## Films that contain selenium and their calculated electron affinity, band gap and ionisation energy

We computed the electron affinity, band gap and ionisation energy of 8 films that contain selenium with PBE in PySCF. The values are listed below. The crystal structures used here had been relaxed beforehand with PBEsol.

| crystal | crystal structure | film | electron affinity (eV) | band gap (eV) | ionisation energy (eV) |
|---|---|---|---|---|---|
| CdSe(110) | zinc blende | 6.4 Å | 3.92 | 1.6 | 5.54 |
| Ag2Se(010) | Cmcm | 3.9 Å | 3.66 | 1.5 | 5.17 |
| HgSe(11-20) | wurtzite | 6.5 Å | 4.39 | 1.1 | 5.49 |
| Pb2SeS(100) | Pmn2_1 | 8.6 Å | 3.42 | 1.0 | 4.43 |
| Pb3TeSeS(100) | I4mm | 8.7 Å | 3.85 | 0.7 | 4.57 |
| Sb4Te3Se3(110) | P-1 | 7.0 Å | 4.25 | 0.7 | 4.92 |
| Sn2TeSe(11-20) | R-3m | 8.7 Å | 3.94 | 0.6 | 4.51 |
| SnPb2TeSe2(100) | Imm2 | 8.7 Å | 3.81 | 0.5 | 4.33 |

The band gap ranges from 0.5 eV for SnPb2TeSe2(100) to 1.6 eV for CdSe(110). Looking down the table, one sees that the band gap mostly follows the ionisation energy: crystals with a higher ionisation energy usually have a larger band gap. The trend does not hold for Pb3TeSeS(100) and Pb2SeS(100). Although Pb3TeSeS(100) has the higher ionisation energy of the two (4.57 eV against 4.43 eV), its band gap is smaller than that of Pb2SeS(100) (0.7 eV against 1.0 eV). The mean band gap is 0.6 eV for the 4 crystals that contain tellurium and 1.3 eV for all other entries.